The table lists the electron affinity and ionisation energy of 7 films that contain nitrogen, calculated with vdW-DF in SIESTA 5.4.2. The structures come from a prior relaxation with PBE.

| crystal | crystal structure | film | electron affinity (eV) | ionisation energy (eV) |
|---|---|---|---|---|
| AlBN2(11-20) | P3m1 | 5.7 Å | 2.82 | 5.184 |
| Lu2Sc3N5(010) | Immm | 9.2 Å | 3.06 | 3.158 |
| Al5As2N3(100) | I-4m2 | 3.5 Å | 3.37 | 3.747 |
| Al2PN(11-20) | R3m | 7.0 Å | 3.84 | 5.327 |
| Si3N4(0001) | P6_3/m | 5.9 Å | 3.91 | 6.170 |
| GaN(110) | zinc blende | 4.8 Å | 4.36 | 5.598 |
| Sn3N4(0001) | P6_3/m | 3.5 Å | 4.87 | 6.059 |

Crystals with a larger electron affinity mostly have a higher ionisation energy as well. Compare Lu2Sc3N5(010) with AlBN2(11-20): Lu2Sc3N5(010) has the larger electron affinity (3.06 eV versus 2.82 eV) but the lower ionisation energy (3.158 eV versus 5.184 eV). The ionisation energy ranges from 3.158 eV for Lu2Sc3N5(010) to 6.170 eV for Si3N4(0001).